### Calculated mean nearest-neighbour distance and minimum direct gap of crystals of space group R3m

The table below gives the mean nearest-neighbour distance and minimum direct gap of 8 crystals of space group R3m, all calculated with LDA in CP2K.

```
crystal    mean nearest-neighbour distance (Å)  minimum direct gap (eV)
InAlSb2                                 2.6784                    0.526
SiGe                                    2.3635                    0.843
Al4InSb5                                2.6512                    0.887
Y2MgP2Br2                               2.5977                    1.076
YSc3GaN5                                2.2183                    1.080
MgZnBrN                                 2.2788                    1.238
B2SbAs                                  2.0982                    1.695
ZrGe2SnO6                               1.9818                    2.700
```

Of all the crystals here, ZrGe2SnO6 has the largest minimum direct gap (2.700 eV) and InAlSb2 the smallest (0.526 eV). In most cases a larger mean nearest-neighbour distance goes with a smaller minimum direct gap, although there are exceptions. Take Al4InSb5 and SiGe, which do not fit: the mean nearest-neighbour distance of Al4InSb5 is larger (2.6512 Å, against 2.3635 Å for SiGe), whilst its minimum direct gap is larger (0.887 eV, against 0.843 eV).